Calculated here with PBEsol in SIESTA: density of states near the Fermi level, density and volume per atom of 8 crystals that contain molybdenum, one row per crystal. The mean atomic mass follows from the formula alone and is not an output of the runs.

```
crystal    structure  mean atomic mass (u)  DOS within 0.2 eV of the Fermi level (states/eV per atom)  density (g/cm³)  volume per atom (Å³)
MoN         P6_3/mmc                    55                                                        0.4            9.239                  9.88
HfMo3N4        P-6m2                    65                                                        0.5           10.523                 10.30
Al3Mo4        P6/mmm                    66                                                        0.6            7.444                 14.81
TaMo2CN2       P-6m2                    69                                                        0.3           11.156                 10.24
Ta2MoN3        P-62m                    83                                                        0.6           12.518                 11.05
VMo7          P4/mmm                    90                                                        0.6            9.921                 15.12
TaNbAlMo3       Cmm2                    98                                                        0.5           10.193                 15.98
ReMo4           C2/m                   114                                                        0.8           12.398                 15.27
```

There is a general tendency for a larger volume per atom to come with a higher mean atomic mass. An exception is HfMo3N4 against TaMo2CN2. Its volume per atom is larger (10.30 Å³ against 10.24 Å³), yet its mean atomic mass is lower (65 u against 69 u).